Calculated band gaps of crystals that contain scandium

For 9 crystals that contain scandium, the band gaps were calculated with PW91 using GPAW, and the results are collected below. Before the property calculations, each structure was relaxed with PBE. Unlike the calculated columns, the mean atomic mass comes from the formula.

```
crystal            band gap (eV)  mean atomic mass (u)
Sc3InO6 (Cm)                 3.5                    35
Sc2AlGaO6 (R3)               4.5                    28
Sc3GaO6 (R3)                 4.2                    30
Sc5In3N8 (Pmm2)              1.0                    43
Sc5AlIn2N8 (P3m1)            1.5                    37
SrSc2ZrO6 (R32)              3.1                    36
ScRuP (P-62m)                0.0                    59
ScVSi2 (Pmma)                0.0                    38
ScIn3Fe2S8 (R-3m)            0.0                    54
```

- For the 4 crystals that contain oxygen, the mean band gap comes to 3.8 eV. The other crystals average 0.5 eV.
- Across the table, a higher mean atomic mass generally occurs with a smaller band gap.
- Sc5In3N8 runs against this trend: its mean atomic mass is higher than that of ScVSi2 (43 u against 38 u), yet its band gap is larger (1.0 eV against 0.0 eV).